**The elastic constant C33, Young's modulus and elastic constant C11 of crystals of space group P4/mmm**

Calculations with MACE-MPA-0, carried out in MACE 0.3.16, provide the elastic constant C33, Young's modulus and elastic constant C11 of the 8 crystals of space group P4/mmm listed in the table below.

```
crystal    C33 (GPa)  Young's modulus (GPa)  C11 (GPa)
TaCo6Mo          342                  309.8        353
Sr2HfTiO6        324                  252.8        301
NaLaSn2O6        270                  193.6        280
FePt             247                  230.6        391
Nb2CoRu          238                  122.9        270
CuIr             219                  178.8        356
SrAl2PbO6        210                  154.4        185
CaMgV2P4         203                  106.7        179
```

The highest elastic constant C11 in the table belongs to FePt, at 391 GPa, while the lowest is that of CaMgV2P4, at 179 GPa. In most cases, a higher Young's modulus is accompanied by a higher elastic constant C11. The tendency does not hold for TaCo6Mo and FePt. The Young's modulus is 309.8 GPa for TaCo6Mo and 230.6 GPa for FePt, but the elastic constant C11 of TaCo6Mo, 353 GPa, is lower than the 391 GPa of FePt.